### Crystals that contain germanium: band gaps

This table holds calculated band gaps for 12 crystals that contain germanium. The method is r2SCAN, and the program is VASP 6.6.1. Structural relaxation used a different method, rVV10. Unlike the other columns, mean atomic mass is taken from the formula rather than calculated.

| crystal | band gap (eV) | mean atomic mass (u) |
|---|---|---|
| GeBi3SbTe7 (P3m1) | 0.6 | 142.9 |
| Au2Ge2Te5 (P-3m1) | 0.0 | 130.8 |
| InGeBiTe4 (R3m) | 0.3 | 129.5 |
| GeSb2Se4 (I-4m2) | 0.0 | 90.3 |
| Ge2Sn2TeSe2S (Pm) | 0.7 | 87.5 |
| Lu2Ge2O5 (P-3m1) | 1.0 | 63.9 |
| GeSn3O4 (Cm) | 1.7 | 61.6 |
| GeSnC2 (P-6m2) | 0.9 | 53.8 |
| Si4Ge2PbC3 (P3m1) | 0.0 | 50.1 |
| Ti3GeSnC3 (P3m1) | 0.0 | 46.4 |
| Si4Ge2SnC3 (P3m1) | 0.0 | 41.2 |
| GeSiC2 (P-6m2) | 1.8 | 31.2 |

Here mean atomic mass says little about band gap.